The table lists the surface energy, minimum direct gap and ionisation energy of 14 films that contain silicon, which I calculated with PBEsol in SIESTA 5.4.2.

| crystal | crystal structure | film | surface energy (J/m²) | minimum direct gap (eV) | ionisation energy (eV) |
|---|---|---|---|---|---|
| Si3SnC4(11-20) | P3m1 | 8.0 Å | 2.3 | 0.381 | 4.9 |
| SiSnC2(11-20) | R3m | 6.6 Å | 2.1 | 0.559 | 4.9 |
| Si9C(11-20) | R3m | 3.7 Å | 1.0 | 0.707 | 5.1 |
| BaTlSiH(11-20) | P3m1 | 11.3 Å | 0.8 | 0.736 | 3.7 |
| Si3Ge3SnC(010) | Cm | 3.8 Å | 0.9 | 0.800 | 4.9 |
| Ba2Si(111) | antifluorite | 18.5 Å | 0.5 | 0.909 | 0.9 |
| Si3GeSn2C4(11-20) | R3m | 3.4 Å | 1.2 | 0.974 | 4.7 |
| LaNbSi2O8(100) | I-4m2 | 3.4 Å | 0.9 | 1.225 | 6.6 |
| Al2Ga2SiO8(001) | C2/m | 14.9 Å | 1.8 | 1.667 | 6.6 |
| SiGeO4(001) | P2_1 | 14.1 Å | 1.6 | 2.903 | 8.0 |
| TiSiO4(100) | Cmmm | 6.3 Å | 0.7 | 3.441 | 7.9 |
| SiO2(001) | P4_12_12 | 8.8 Å | 2.1 | 3.765 | 8.2 |
| Lu2Si2O7(110) | C2/m | 15.9 Å | 1.2 | 4.130 | 6.5 |
| ZrSiO4(001) | I4_1/a | 10.5 Å | 1.2 | 4.156 | 7.4 |

ZrSiO4(001) has the largest minimum direct gap in the table (4.156 eV), and Si3SnC4(11-20) has the smallest minimum direct gap (0.381 eV). The minimum direct gap and the ionisation energy tend to go together: a larger minimum direct gap mostly comes with a higher ionisation energy. This does not hold for Ba2Si(111) and Si3SnC4(11-20). With 0.909 eV against 0.381 eV, Ba2Si(111) has the larger minimum direct gap, yet its ionisation energy is lower: 0.9 eV against 4.9 eV. For the 7 crystals that contain oxygen, the minimum direct gap averages 3.041 eV, while the others average 0.724 eV.